## A table of tin vacancies and their maximum shift of a host atom and outward shift of the neighbours

For a first look at tin vacancies, the table shows the maximum shift of a host atom and outward shift of the neighbours of 7 of them, as calculated with r2SCAN in VASP.

| crystal | crystal structure | defect | max. shift of a host atom (Å) | mean outward shift of neighbours (Å) |
|---|---|---|---|---|
| HfPdSn | half-Heusler | Sn vacancy, cell of 23 atoms | 0.02 | 0.02 |
| Ag12Sn3Sb | Pmm2 | Sn vacancy (site 1 of 3), cell of 31 atoms | 0.09 | -0.07 |
| Al3Ni4Sn | Im-3m | Sn vacancy, cell of 31 atoms | 0.07 | -0.07 |
| Si6GeSn | R3m | Sn vacancy, cell of 31 atoms | 0.31 | -0.24 |
| Si3Sn | C2/m | Sn vacancy, cell of 31 atoms | 0.70 | -0.34 |
| GeSn | P3m1 | Sn vacancy (site 3 of 3), cell of 23 atoms | 0.57 | -0.47 |
| Si2Sn | P3m1 | Sn vacancy (site 1 of 4), cell of 35 atoms | 0.78 | -0.70 |

As a general tendency, the outward shift of the neighbours is smaller where the maximum shift of a host atom is larger. The trend is not followed by the Sn vacancy in Si3Sn and the Sn vacancy in GeSn. The maximum shift of a host atom of the Sn vacancy in Si3Sn is larger (0.70 Å, against 0.57 Å for the Sn vacancy in GeSn), while the outward shift of the neighbours of the Sn vacancy in Si3Sn, at -0.34 Å, is larger than the -0.47 Å of the Sn vacancy in GeSn. The largest outward shift of the neighbours belongs to the Sn vacancy in HfPdSn (0.02 Å), and the smallest to the Sn vacancy in Si2Sn (-0.70 Å).